The following table gives calculated distance to the site's neighbours and change in volume per atom for 7 point defects in crystals that contain nitrogen. The calculations used PBEsol and were carried out in VASP.

\begin{tabular}{lrrrr}
\hline
crystal & crystal structure & defect & mean distance to neighbours (Å) & change in volume (\%) \\
\hline
Ta3W3N4 & P4mm & 25\% O & 2.218 & 0.521 \\
Ga3InN4 & R3m & 25\% C & 2.113 & 1.367 \\
GaInN2 & P3m1 & Ge-doped, cell of 36 atoms & 1.933 & 0.606 \\
GaAl3N4 & P-43m & 25\% C & 1.963 & 4.285 \\
GaAlN2 & P3m1 & 16.7\% Ge & 1.971 & 1.442 \\
Ga2InN3 & P3m1 & Sn-doped, cell of 36 atoms & 2.054 & 0.079 \\
WMo3N4 & P-3m1 & 16.7\% Bi & 2.736 & 10.478 \\
\hline
\end{tabular}

Knowing the change in volume per atom of a crystal in this set does not tell you much about its distance to the site's neighbours. The mean change in volume per atom is 0.684 % among the 3 crystals that contain indium and 4.181 % among those that do not. The change in volume per atom spans a range from 0.079 % for Sn-doped Ga2InN3 up to 10.478 % for WMo3N4 with 16.7% Bi.